Volume per atom and formation energy of crystals that contain molybdenum

For 14 crystals that contain molybdenum, the table gives the volume per atom and formation energy. These are calculated values, obtained with LDA in GPAW 26.7.0. The mean atomic mass column is read off the formula of each crystal and was not calculated.

| crystal | structure | volume per atom (Å³) | formation energy (eV/atom) | mean atomic mass (u) |
|---|---|---|---|---|
| TaMoCN | P4/mmm | 10.2 | -0.6111 | 76 |
| Al5Mo | P6_322 | 14.8 | -0.2463 | 38 |
| TaMoCN | Pmm2 | 10.2 | -0.8879 | 76 |
| CrMoN2 | P3m1 | 8.7 | -0.8565 | 44 |
| TiMoSe2S2 | P3m1 | 18.4 | -1.0369 | 61 |
| NbAgIrMo | Pmm2 | 15.2 | 0.0002 | 122 |
| Mo2SeS3 | P-3m1 | 17.5 | -1.0067 | 61 |
| NbMoSiC | P3m1 | 12.7 | -0.2572 | 57 |
| WMoSe2S2 | P3m1 | 18.1 | -0.8637 | 84 |
| Ti2MoSiC2 | P-6m2 | 11.4 | -0.7247 | 41 |
| VMoGe4 | Cmme | 14.2 | -0.2414 | 73 |
| Mo2TeSeS2 | P3m1 | 19.0 | -0.7683 | 77 |
| MoTeSe | P3m1 | 21.5 | -0.3196 | 101 |
| NbMoS4 | P-6m2 | 17.5 | -1.1648 | 53 |

Knowing the mean atomic mass of a crystal in this table tells us little about its formation energy. The formation energy is highest for NbAgIrMo, at 0.0002 eV/atom, and lowest for NbMoS4, at -1.1648 eV/atom. The 5 crystals that contain sulfur have a mean formation energy of -0.9681 eV/atom, the others one of -0.4605 eV/atom.